For 8 crystals that contain gallium, the formation energy and density given here were calculated with AM05, using VASP.

| crystal | structure | formation energy (eV/atom) | density (g/cm³) |
|---|---|---|---|
| Ga3BP2N2 | P-4m2 | -0.304 | 4.83 |
| Cr2Ga | I4/mmm | -0.078 | 7.99 |
| Ga12W | Im-3 | -0.040 | 7.93 |
| Ga2CdS4 | I-4 | -0.650 | 3.98 |
| ThGa12 | Fm-3m | 0.079 | 6.25 |
| Cr4AlGa | P4/nmm | -0.101 | 6.97 |
| TaNbGaCo3 | P-6m2 | -0.329 | 11.32 |
| GaNi | CsCl type | -0.449 | 9.02 |

The values of the formation energy and of the density appear largely unrelated in the present selection.